### A table of density and longitudinal speed of sound for crystals of the CsCl type that contain cobalt

The table lists the calculated density and longitudinal speed of sound of 11 crystals of the CsCl type that contain cobalt, obtained at the PET-OMat-S level with UPET 0.3.1. The column of mean atomic masses derived from the formulas, not from the calculations.

```
crystal,density (g/cm³),longitudinal speed of sound (km/s),mean atomic mass (u)
ScCo,5.675,5.7,51.9
AlCo,6.155,7.1,43.0
TiCo,6.686,5.8,53.4
MnCo,8.163,6.0,56.9
FeCo,8.302,5.8,57.4
NbCo,8.523,5.3,75.9
CoGe,8.715,4.5,65.8
GaCo,8.918,5.3,64.3
CoSn,9.395,3.8,88.8
InCo,9.457,4.4,86.9
TaCo,13.682,4.4,119.9
```

Where the longitudinal speed of sound was higher, the mean atomic mass was usually lower. The tendency did not hold for MnCo and ScCo. Although MnCo had the higher longitudinal speed of sound, 6.0 km/s against 5.7 km/s, its mean atomic mass was higher (56.9 u against 51.9 u). The longitudinal speed of sound ranged from 3.8 km/s for CoSn to 7.1 km/s for AlCo. Where only one element changed, moving down its group, the longitudinal speed of sound went down steadily: AlCo 7.1 km/s, GaCo 5.3 km/s, InCo 4.4 km/s.